# A survey of crystals that contain arsenic by calculated density and minimum direct gap

In what follows, 10 crystals that contain arsenic are compared by their density and minimum direct gap, all calculated with AM05 in SIESTA.

| crystal | structure | density (g/cm³) | minimum direct gap (eV) |
|---|---|---|---|
| Al4AsP3 | Amm2 | 2.68 | 1.4 |
| Al3As2P | P3m1 | 3.23 | 2.2 |
| Li2Zn2AsP | R3m | 4.25 | 1.2 |
| Ga2AsP | Cm | 4.66 | 1.1 |
| AlInAs2 | R3m | 4.67 | 0.6 |
| Ga2AsP | R3m | 4.67 | 0.9 |
| In4AsP3 | Amm2 | 4.88 | 0.3 |
| BAs | zinc blende | 5.14 | 3.3 |
| AgAsO2 | C2/m | 5.82 | 1.9 |
| CdAs2 | I4_122 | 5.86 | 1.0 |

No clear connection between the minimum direct gap and the density appears in these data. The 3 crystals that contain aluminium have a mean density of 3.53 g/cm³, the others one of 5.04 g/cm³. With 5.86 g/cm³, CdAs2 has the highest density in the table, and Al4AsP3 has the lowest, at 2.68 g/cm³.